This table contains 17 crystals of space group C2/m with their density, transverse speed of sound and bulk modulus, calculated with PET-OMat-S in UPET 0.3.1.

```
crystal,density (g/cm³),transverse speed of sound (km/s),bulk modulus (GPa)
Sc3AlInN5,5.1,4.94,198.01
ZrHf2Sn3N8,8.0,3.45,172.94
Ti4CrWN6,7.4,3.94,258.72
Mo3Si4Ge2,7.1,4.54,183.66
Ag3W5,15.6,1.61,204.97
SnPb5Se3S3,7.3,1.83,47.96
TaW2Si6,9.4,4.00,201.64
Y2Al3InN6,5.6,4.38,184.08
SrZrAl8,3.3,2.95,64.41
Ti2VWO8,5.7,3.95,206.51
Fe3Ni5Pt2,12.1,3.02,259.06
MnSnS2,4.7,2.46,63.36
Ge4Sn3S7,4.6,2.58,45.02
Li2VMn3O8,4.0,3.70,111.22
Hf2WMoN4,13.1,3.53,291.07
CaZrC4,3.8,3.43,101.92
Na3InCo2O6,5.1,3.60,106.14
```

Of all entries, Ag3W5 has the highest density, at 15.6 g/cm³, and SrZrAl8 the lowest, at 3.3 g/cm³. The data show a general tendency for density to increase as bulk modulus increases. The tendency does not hold for Li2VMn3O8 compared with SnPb5Se3S3. Although Li2VMn3O8 has the higher bulk modulus (111.22 GPa, against 47.96 GPa for SnPb5Se3S3), its density of 4.0 g/cm³ is lower than the 7.3 g/cm³ of SnPb5Se3S3.